The table covers 6 crystals that contain aluminium. Each row gives the formation energy, volume per atom and density as calculated with revPBE in SIESTA. Measured volumes are usually slightly smaller than those from revPBE, so the calculated densities are slightly too low.

| crystal | structure | formation energy (eV/atom) | volume per atom (Å³) | density (g/cm³) |
|---|---|---|---|---|
| ScAlBi2O6 | P4/mmm | −1.9158 | 12.47 | 7.8 |
| Y2AlInN4 | Pmm2 | −1.0081 | 13.10 | 6.0 |
| YAl2InN4 | Pmmm | −0.6653 | 11.79 | 5.5 |
| Al4TeSe2S | Cm | −0.4519 | 25.95 | 3.4 |
| Al3NiAg | P3m1 | −0.2633 | 16.18 | 5.1 |
| Al3In3Co2CuAu | Pm | −0.0870 | 18.01 | 7.4 |

- YAl2InN4 sits at the low end with a volume per atom of 11.79 Å³, and Al4TeSe2S at the high end with 25.95 Å³.
- There is a tendency for the formation energy to be higher where the volume per atom is larger.
- ScAlBi2O6 and YAl2InN4 go against this: the volume per atom of ScAlBi2O6 is larger (12.47 Å³ against 11.79 Å³), yet its formation energy is lower (−1.9158 eV/atom against −0.6653 eV/atom).